# Crystals with the zinc-blende structure compared by bulk modulus, elastic constant C44, elastic constant C11 and mean nearest-neighbour distance

Calculated with PET-MAD-S 1.6+D3(BJ) in UPET 0.3.1, the bulk modulus, elastic constant C44, elastic constant C11 and mean nearest-neighbour distance of 14 crystals with the zinc-blende structure are collected in the table below.

| crystal | bulk modulus (GPa) | C44 (GPa) | C11 (GPa) | mean nearest-neighbour distance (Å) |
|---|---|---|---|---|
| CdSe | 50.42 | 21 | 61.47 | 2.6413 |
| ZnS | 77.96 | 49 | 105.39 | 2.3217 |
| GaSb | 51.31 | 38 | 77.05 | 2.6427 |
| HgTe | 40.69 | 15 | 45.33 | 2.8297 |
| GeC | 184.12 | 198 | 322.37 | 1.9719 |
| ZnO | 149.98 | 66 | 172.35 | 1.9645 |
| HgS | 56.51 | 17 | 63.00 | 2.5561 |
| ZnTe | 50.05 | 33 | 70.84 | 2.6293 |
| ZnSe | 63.37 | 42 | 89.06 | 2.4392 |
| AlAs | 70.16 | 53 | 105.34 | 2.4479 |
| AlP | 82.09 | 64 | 124.68 | 2.3601 |
| AlSb | 52.20 | 35 | 74.95 | 2.6641 |
| InP | 66.51 | 41 | 90.76 | 2.5441 |
| SiC | 207.70 | 231 | 359.78 | 1.8804 |

- As a general tendency, a larger mean nearest-neighbour distance goes with a lower bulk modulus in this table.
- Compare AlSb with ZnTe. The mean nearest-neighbour distance of AlSb is larger (2.6641 Å against 2.6293 Å), yet its bulk modulus (52.20 GPa) is higher than that of ZnTe (50.05 GPa).
- At the top of the mean nearest-neighbour distance range sits HgTe with 2.8297 Å. At the bottom is SiC with 1.8804 Å.